Results for tantalum vacancies: maximum shift of a host atom, defect formation energy and outward shift of the neighbours

We calculated the maximum shift of a host atom, defect formation energy and outward shift of the neighbours of 7 tantalum vacancies with MACE-MPA-0+D3(BJ) in MACE 0.3.16. The table reports the results.

| crystal | crystal structure | defect | max. shift of a host atom (Å) | defect formation energy (eV) | mean outward shift of neighbours (Å) |
|---|---|---|---|---|---|
| TaNbO5 | P2_1/m | Ta vacancy, cell of 27 atoms | 1.2 | 13.373 | -0.13 |
| LuScTa2O8 | P2 | Ta vacancy (site 1 of 2), cell of 23 atoms | 0.8 | 15.820 | 0.04 |
| TaSbO5 | Amm2 | Ta vacancy, cell of 27 atoms | 0.4 | 16.971 | 0.09 |
| K3Ta2NbO9 | P-3m1 | Ta vacancy, cell of 29 atoms | 0.2 | 17.029 | 0.13 |
| LiTa2AgO6 | R3 | Ta vacancy (site 2 of 2), cell of 39 atoms | 1.1 | 13.335 | 0.15 |
| Ba2TaAlO6 | Fm-3m | Ta vacancy, cell of 39 atoms | 0.2 | 16.435 | 0.17 |
| LiTaO3 | R3c | Ta vacancy, cell of 39 atoms | 0.4 | 17.966 | 0.23 |

The defect formation energy and the maximum shift of a host atom broadly run in opposite directions. Compare the Ta vacancy in LiTaO3 with the Ta vacancy in Ba2TaAlO6. The defect formation energy is 17.966 eV for the Ta vacancy in LiTaO3 and 16.435 eV for the Ta vacancy in Ba2TaAlO6. The maximum shift of a host atom, however, is 0.4 Å for the Ta vacancy in LiTaO3 and 0.2 Å for the Ta vacancy in Ba2TaAlO6, so it is larger for the Ta vacancy in LiTaO3. The defects are neutral. Their energies refer to atoms exchanged with the pure elements.